The following table gives calculated longitudinal speed of sound, elastic constant C12 and density for 13 crystals of space group P4/mmm. The calculations used PET-OMAD-S and were carried out in UPET 0.3.1.

```
crystal      longitudinal speed of sound (km/s)  C12 (GPa)  density (g/cm³)
ScAlN2                                    10.23       45.5            4.186
Ba3GeSe4                                   3.69       42.9            5.122
Ge2Sn2TeSe3                                3.58        4.9            6.160
MgPd                                       4.62       69.3            6.987
Al2CuRu                                    6.26      125.3            6.987
HgSnTeSe                                   3.13       47.2            8.174
Ti2RuMo                                    5.59      140.8            8.284
Nb2CuRu                                    5.02      145.9            9.615
TaNbB2                                     6.65      170.2           10.231
TaAlRu2                                    5.81      156.2           11.870
TaMo3                                      5.34      160.6           12.294
CuIr                                       4.56      228.3           16.520
GaPt6Pb                                    3.72      177.5           19.008
```

The elastic constant C12 spans a range from 4.9 GPa for Ge2Sn2TeSe3 up to 228.3 GPa for CuIr. In most rows, a higher elastic constant C12 is paired with a higher density. Treat this as a tendency, not a rule. A counterexample: ScAlN2 (elastic constant C12 45.5 GPa, density 4.186 g/cm³) and Ge2Sn2TeSe3 (elastic constant C12 4.9 GPa, density 6.160 g/cm³). The elastic constant C12 of ScAlN2 is higher, yet its density is lower. Splitting the table by whether the crystals contain selenium gives a mean elastic constant C12 of 31.7 GPa for those 3 crystals and 142.0 GPa for the rest.